### Minimum direct gaps of crystals of space group Cmce

The table lists the minimum direct gaps of 10 crystals of space group Cmce, calculated with PBEsol in VASP 6.6.1. The mean atomic mass needs no calculation beyond the formula.

```
crystal	mean atomic mass (u)	minimum direct gap (eV)
Ba4Ti2PtO10	58.8	2.022
Bi2TeO6	71.3	1.339
LaSeO	78.0	1.327
BaSiN2	48.4	2.980
Ba2BeO3	55.3	2.909
Na2Te3	85.8	0.585
MoBi2O6	67.8	0.370
WBi2O6	77.5	0.865
MgHfO3	50.2	3.447
KBeN	20.7	1.612
```

Crystals with a higher mean atomic mass mostly have a smaller minimum direct gap. Exceptions exist. For LaSeO, the mean atomic mass is 78.0 u and the minimum direct gap 1.327 eV, for MoBi2O6 they are 67.8 u and 0.370 eV, so the mean atomic mass of LaSeO is higher while its minimum direct gap is larger. The 3 crystals that contain barium have a mean minimum direct gap of 2.637 eV, the others one of 1.364 eV. The largest minimum direct gap in the table belongs to MgHfO3, 3.447 eV, the smallest to MoBi2O6, 0.370 eV.